Listed here are 12 crystals of space group P4/mmm with their density, volume per atom and effective electron mass, calculated at the PBEsol level using VASP 6.6.1. The column of mean atomic masses is derived from the formulas alone.

```
crystal     density (g/cm³)  mean atomic mass (u)  volume per atom (Å³)  electron mass (mₑ)
Ca6SbPN2                3.3                    42                  21.3               0.199
CsKPb2Br6               4.4                   107                  40.5               0.196
SrAg4Se2I2              5.9                   103                  29.2               0.509
MgPbF4                  6.4                    51                  13.3               0.895
LiTlI2                  6.1                   116                  31.6               0.489
Cs2MgPbBr6              4.5                    98                  35.8               0.417
Mg2HfSnO6               5.7                    44                  12.9               0.249
CsNaSn2Cl6              3.1                    61                  32.9               0.135
BaSc2HfO6               6.6                    50                  12.7               0.576
CsZr2BiO6               7.2                    62                  14.3               0.362
LaLu2YO6                7.8                    67                  14.3               0.661
Ba2MgHgO4               6.4                    70                  18.3               1.052
```

Where one crystal has a larger effective electron mass than another, its density is in most cases higher too. Compared with CsZr2BiO6, SrAg4Se2I2 has a larger effective electron mass, 0.509 mₑ against 0.362 mₑ. Its density, however, is lower: 5.9 g/cm³ for SrAg4Se2I2 and 7.2 g/cm³ for CsZr2BiO6. Of the crystals in the table, LaLu2YO6 has the highest density (7.8 g/cm³) and CsNaSn2Cl6 the lowest (3.1 g/cm³). Taking the 5 crystals that contain oxygen as a group, I obtain a mean density of 6.7 g/cm³, against 4.8 g/cm³ for all other entries.